This section records the density and band gap calculated for 7 crystals of space group Imm2 that contain phosphorus. All values came from rev-vdW-DF2 calculations carried out in CP2K.

| crystal | density (g/cm³) | band gap (eV) |
|---|---|---|
| Al3SbAsP | 3.470 | 1.17 |
| B3AsP2 | 3.769 | 1.23 |
| AlIn4AsP4 | 4.413 | 0.46 |
| GaIn2P3 | 4.444 | 0.52 |
| AlIn2As2P | 4.615 | 0.28 |
| Ga3SbAsP | 4.875 | 0.00 |
| In3SbAsP | 5.152 | 0.00 |

The density ranged from 3.470 g/cm³ for Al3SbAsP to 5.152 g/cm³ for In3SbAsP. On the whole, where the density was higher, the band gap was smaller.

One exception was B3AsP2, whose density of 3.769 g/cm³ was higher than the 3.470 g/cm³ of Al3SbAsP, while its band gap, 1.23 eV, was larger than that of Al3SbAsP, 1.17 eV. The density increased steadily along the series Al3SbAsP 3.470 g/cm³, Ga3SbAsP 4.875 g/cm³, In3SbAsP 5.152 g/cm³, in which a single element was replaced by the one below it in the same group.